## Calculated minimum optical phonon frequency and elastic constant C13 for crystals of space group I4/mmm that contain lead

The table lists the minimum optical phonon frequency and elastic constant C13 of 9 crystals of space group I4/mmm that contain lead, calculated with PET-MAD-S 1.6 in UPET 0.3.1.

| crystal | min. optical phonon at Γ (cm⁻¹) | C13 (GPa) |
|---|---|---|
| InPb2 | 60.18 | 36.7 |
| Cd2PbF6 | 59.59 | 66.5 |
| Cd4PbS5 | 38.62 | 47.1 |
| MgPb2TeSe2 | 27.23 | 18.2 |
| GaPb4 | 21.30 | 41.1 |
| Pb4P | -37.10 | 19.7 |
| ZnPb2TeSe2 | -87.43 | 21.9 |
| Pb3Te2S | -97.11 | 9.6 |
| ZnPb2Te3 | -108.19 | 12.3 |

Cd2PbF6 has the highest elastic constant C13 in the table (66.5 GPa), and Pb3Te2S has the lowest elastic constant C13 (9.6 GPa). Most crystals with a higher elastic constant C13 also have a higher minimum optical phonon frequency, with some exceptions. Compare Cd4PbS5 and InPb2. With 47.1 GPa, the elastic constant C13 of Cd4PbS5 is higher than the 36.7 GPa of InPb2, yet its minimum optical phonon frequency, 38.62 cm⁻¹, is lower than 60.18 cm⁻¹. Crystals that contain tellurium, 4 in number, average 15.5 GPa in elastic constant C13, compared with 42.2 GPa for the rest.

In the table, a negative phonon frequency stands for an imaginary one. Such a mode shows that the structure is unstable as given.